**Summary of density of states near the Fermi level and maximum atomic spin moment for point defects in crystals that contain nickel**

Listed below are 9 point defects in crystals that contain nickel together with their density of states near the Fermi level and maximum atomic spin moment. Each value comes from a calculation with PBEsol in VASP.

| crystal | crystal structure | defect | DOS within 0.4 eV of the Fermi level (states/eV per atom) | max. spin moment of an atom (μB) |
|---|---|---|---|---|
| MnCoNi6 | P4/mmm | Ni-on-Co antisite, cell of 32 atoms | 1.3 | 3.23 |
| Fe3NiPdPt | Amm2 | Ru-doped, cell of 36 atoms | 0.8 | 2.87 |
| FeCo3Ni3Pt | P-4m2 | Al-doped, cell of 32 atoms | 1.1 | 2.65 |
| FeCo2Ni | P4/mmm | 25% Zn | 1.1 | 2.54 |
| Co3Ni4Pt | P4/mmm | 6.25% Cu | 1.2 | 1.73 |
| FeNiP | P-62m | Ni-on-Fe antisite, cell of 27 atoms | 0.6 | 1.33 |
| CoNi2Si6 | P-3m1 | Co-on-Si antisite (next to 3 Co, 1 Ni and 6 Si), cell of 36 atoms | 0.3 | 1.12 |
| NiCu | P4/nmm | Ni vacancy, cell of 31 atoms | 0.9 | 0.45 |
| Fe2CoNiB4 | Pm | 25% Cu | 0.5 | 0.00 |

At the upper end of the maximum atomic spin moment values is the Ni-on-Co antisite in MnCoNi6, with 3.23 μB. At the lower end is Fe2CoNiB4 with 25% Cu, with 0.00 μB. The density of states near the Fermi level and the maximum atomic spin moment mostly move in the same direction. A crystal with a higher density of states near the Fermi level usually also has a larger maximum atomic spin moment. Comparing Co3Ni4Pt with 6.25% Cu with Ru-doped Fe3NiPdPt shows an exception. The density of states near the Fermi level of Co3Ni4Pt with 6.25% Cu is higher (1.2 states/eV per atom against 0.8 states/eV per atom), while its maximum atomic spin moment is smaller (1.73 μB against 2.87 μB). Taking the 3 crystals that contain platinum as one group, their mean maximum atomic spin moment is 2.42 μB. The remaining crystals have a mean of 1.45 μB.